Crystals of space group I-4: effective hole mass and effective electron mass

Calculated data: effective hole mass and effective electron mass of 15 crystals of space group I-4. Method: r2SCAN. Program: GPAW 26.7.0.

```
crystal,hole mass (mₑ),electron mass (mₑ)
WPb2TeO8,1.5,1.35
AlTlCdTe4,0.3,0.37
TiSnS4,0.9,0.68
ZnCuAgGeS4,0.4,0.16
ZnAlGaS4,0.6,0.28
Si9C,0.3,0.27
Zn4HgTe5,0.2,0.09
ZrGe5Pb4,0.5,0.41
Li2ZnSnS4,0.6,0.40
Cd4HgTe5,0.2,0.07
MgCdSi2P4,0.4,0.39
AlInCu2Te4,0.2,0.11
Be2SiGeAs4,0.2,0.31
ZrSnSe4,0.9,0.65
InPS4,0.9,0.42
```

The effective electron mass of WPb2TeO8 is 1.35 mₑ, the largest here. The effective electron mass of Cd4HgTe5 is 0.07 mₑ, the smallest here. A larger effective electron mass mostly goes with a larger effective hole mass in this table. MgCdSi2P4 goes against this: its effective electron mass is larger than that of ZnAlGaS4 (0.39 mₑ against 0.28 mₑ), yet its effective hole mass is smaller (0.4 mₑ against 0.6 mₑ). Be2SiGeAs4 against ZnCuAgGeS4 is likewise an exception. Effective electron mass: 0.31 mₑ for Be2SiGeAs4, 0.16 mₑ for ZnCuAgGeS4. Effective hole mass: 0.2 mₑ for Be2SiGeAs4, 0.4 mₑ for ZnCuAgGeS4. So Be2SiGeAs4 has the larger effective electron mass but the smaller effective hole mass.